### Calculated density of states near the Fermi level and substitution energy for point defects in crystals that contain silicon

Here we look at 21 point defects in crystals that contain silicon. For each one, the table gives the density of states near the Fermi level and substitution energy, calculated with r2SCAN using the unnamed plane-wave code.

```
crystal     crystal structure                      defect  DOS within 0.4 eV of the Fermi level (states/eV per atom)  substitution energy (eV)
SrAl2GaSi               P-3m1  Sn-doped, cell of 40 atoms                                                       0.29                     -0.12
TiTaSi2                 P-6m2  Hf-doped, cell of 36 atoms                                                       0.46                     -0.10
ZrTiSi2Ge2                 C2  Al-doped, cell of 36 atoms                                                       0.35                      0.16
TiTaSi4                  F222  Zr-doped, cell of 36 atoms                                                       0.25                      0.21
ZrTiSi4                  Amm2  As-doped, cell of 30 atoms                                                       0.29                      0.24
NiPdSi                  P-62m  Ga-doped, cell of 27 atoms                                                       0.28                      0.32
Si2GeSn                 P-6m2  Sb-doped, cell of 32 atoms                                                       0.14                      0.43
CoNiSi2                Pmc2_1  As-doped, cell of 32 atoms                                                       0.29                      0.54
Co3NiSi4                   R3  Pt-doped, cell of 32 atoms                                                       0.33                      0.64
Ti3TaSi4                 Pmmm   W-doped, cell of 32 atoms                                                       0.55                      0.73
LiRh2Si2               P4/mbm  In-doped, cell of 30 atoms                                                       0.24                      0.97
WSiC2                    P3m1  Ga-doped, cell of 48 atoms                                                       0.32                      0.98
Si7Ge                      R3   C-doped, cell of 32 atoms                                                       0.09                      1.18
ZrTi3Si8                 Amm2  Sb-doped, cell of 36 atoms                                                       0.31                      1.36
Ni4Si3Ge                   R3  Pb-doped, cell of 32 atoms                                                       0.38                      2.14
Mo3Si5Ge                 Fmm2  Sb-doped, cell of 27 atoms                                                       0.16                      2.29
NiPdSi2                Pmn2_1  Ag-doped, cell of 32 atoms                                                       0.29                      2.32
NiSi2                fluorite  Zr-doped, cell of 24 atoms                                                       0.35                      2.99
TiCoSi                  P-62m  Bi-doped, cell of 27 atoms                                                       0.67                      3.13
BaSi2               CdI2 type  Ta-doped, cell of 27 atoms                                                       0.40                      3.18
WSi2                   I4/mmm  Mg-doped, cell of 48 atoms                                                       0.18                      3.33
```

Among these crystals, the density of states near the Fermi level is highest for Bi-doped TiCoSi, where it reaches 0.67 states/eV per atom. It is lowest for C-doped Si7Ge, at 0.09 states/eV per atom. If we compare the density of states near the Fermi level with the substitution energy, no clear pattern appears. Knowing one of them here does not tell us much about the other. On average, the density of states near the Fermi level is 0.41 states/eV per atom for the 7 crystals that contain titanium and 0.27 states/eV per atom for all the others.

The defect energies below assume that atoms are exchanged with the pure elements. The defects themselves are neutral.